## Crystals that contain gold: mean nearest-neighbour distances

For this table we took 10 crystals that contain gold and ran PBE calculations in Quantum ESPRESSO to get their mean nearest-neighbour distances. Mean atomic mass was taken straight from the formula rather than from the calculations.

```
crystal            mean nearest-neighbour distance (Å)  mean atomic mass (u)
KAuF4 (I4/mcm)                                   2.097                 52.01
ScAuGe (P4_2/mmc)                                2.785                104.85
AuSn2BiO6 (Pmm2)                                 2.099                 73.94
V2AuRuO7 (C2)                                    1.797                 46.54
AuHg2PtGe2 (R-3m)                                2.729                156.41
Na3Au3Sb2 (R-3m)                                 2.971                112.92
Rb4AuIrC4 (P-3m1)                                2.201                 77.91
LiAuS2 (P-1)                                     2.381                 67.01
AgAu2 (Cmcm)                                     2.922                167.27
InAuSb2 (R3m)                                    2.747                138.83
```

The largest mean nearest-neighbour distance in the table belonged to Na3Au3Sb2 (2.971 Å), and the smallest mean nearest-neighbour distance belonged to V2AuRuO7 (1.797 Å). As a tendency rather than a strict rule, the crystals with the higher mean atomic masses also had the larger mean nearest-neighbour distances. One exception was AuHg2PtGe2 against ScAuGe. AuHg2PtGe2 had the higher mean atomic mass (156.41 u against 104.85 u), yet its mean nearest-neighbour distance was smaller, 2.729 Å against 2.785 Å.